This table gives calculated values of the minimum direct gaps for 8 crystals of space group Cm. The calculations were carried out with revPBE in SIESTA. The atomic positions and cell shapes were optimized in advance with another method, PBEsol. While the other quantities were calculated, the mean atomic mass is obtained simply from the formula.

| crystal | minimum direct gap (eV) | mean atomic mass (u) |
|---|---|---|
| Sc2AlN3 | 2.28 | 26.5 |
| Ti3GeO8 | 2.62 | 28.7 |
| AlGa2N3 | 2.74 | 34.7 |
| Ga4InBN6 | 1.57 | 40.7 |
| ScGa4InN6 | 1.79 | 43.6 |
| YGa4InN6 | 1.42 | 47.2 |
| Sn4Se3S5 | 0.66 | 72.7 |
| Pt4Se3S5 | 1.03 | 98.1 |

Crystals with a larger minimum direct gap tend to have a lower mean atomic mass, although the relation is not strict. The comparison of AlGa2N3 with Sc2AlN3 runs against this pattern. Although AlGa2N3 has a larger minimum direct gap (2.74 eV versus 2.28 eV), its mean atomic mass of 34.7 u is higher than that of Sc2AlN3 (26.5 u).